## Longitudinal speed of sound, elastic constant C11 and elastic constant C13 for a set of crystals that contain tellurium

Calculations with MACE-MPA-0 in MACE 0.3.16 supply the longitudinal speed of sound, elastic constant C11 and elastic constant C13 of 15 crystals that contain tellurium, and these values make up the table below.

```
crystal             longitudinal speed of sound (km/s)  C11 (GPa)  C13 (GPa)
Na2TeO3 (P-3)                                      3.7      73.60        7.2
WMoTe2O12 (P4/mmm)                                 7.7     478.39       16.9
Hg6TeSe4S (P3m1)                                   2.8      58.05       26.4
MgCdTe2 (I-42d)                                    3.3      42.14       28.1
GaAgHg2Te4 (I-42m)                                 2.8      46.03       29.9
Pb5Te4Se (R-3m)                                    2.9      65.55       30.4
CdPb2Te3 (P-3m1)                                   2.8      58.49       30.6
LaYTe3 (P3m1)                                      3.1      55.02       33.0
MgCdTe2 (P-3m1)                                    3.4      71.10       34.0
Mg3Te2S (I-4m2)                                    4.4      68.99       35.2
MgZn5TeS5 (P3m1)                                   4.5      84.94       36.1
Eu2TeO (R-3m)                                      3.3      75.41       39.2
Rh3Pb2Te2 (R-3m)                                   3.2     110.49       45.6
Zn3TeO6 (R3)                                       5.6     246.70       86.4
CoNi2TeO6 (R3)                                     6.6     281.50      104.7
```

A general tendency may be observed here: the higher the elastic constant C11, the higher, as a rule, the longitudinal speed of sound. Consider, as a counterexample, Rh3Pb2Te2 and Mg3Te2S. The elastic constant C11 is 110.49 GPa for Rh3Pb2Te2 and 68.99 GPa for Mg3Te2S, whereas the longitudinal speed of sound is 3.2 km/s and 4.4 km/s, so the longitudinal speed of sound of Rh3Pb2Te2 is lower despite its higher elastic constant C11. A second exception is found in CdPb2Te3 and MgCdTe2 (I-42d): CdPb2Te3 has the higher elastic constant C11 (58.49 GPa against 42.14 GPa), yet its longitudinal speed of sound of 2.8 km/s is lower than that of MgCdTe2 (I-42d), which is 3.3 km/s.